### Calculated volume per atom, effective hole mass and effective electron mass for crystals of space group P4/mmm

We calculated the volume per atom, effective hole mass and effective electron mass of 8 crystals of space group P4/mmm with PBE in VASP, and the table collects the results.

| crystal | volume per atom (Å³) | hole mass (mₑ) | electron mass (mₑ) |
|---|---|---|---|
| CsRbSn2I6 | 49.8 | 0.051 | 0.10 |
| CsSnBr2Cl | 39.3 | 0.081 | 0.14 |
| CsPbBr2Cl | 41.6 | 0.183 | 0.23 |
| Cs2CdPbBr6 | 39.2 | 0.363 | 0.30 |
| Cs2BaPbCl6 | 41.1 | 0.400 | 0.39 |
| LuYAl2O6 | 10.1 | 0.753 | 0.47 |
| Na5AuSO2 | 20.1 | 1.469 | 0.47 |
| KYSn2O6 | 13.5 | 1.682 | 0.20 |

A larger effective hole mass tends to go with a smaller volume per atom in this table. For CsPbBr2Cl and CsSnBr2Cl, the effective hole mass is 0.183 mₑ and 0.081 mₑ, and the volume per atom is 41.6 Å³ and 39.3 Å³. Here the crystal with the larger effective hole mass has the larger volume per atom, against the tendency. A mean volume per atom of 14.6 Å³ holds for the 3 crystals that contain oxygen, against 42.2 Å³ for the rest.

Measured volumes are usually slightly smaller than those from PBE. Densities from PBE are therefore slightly low.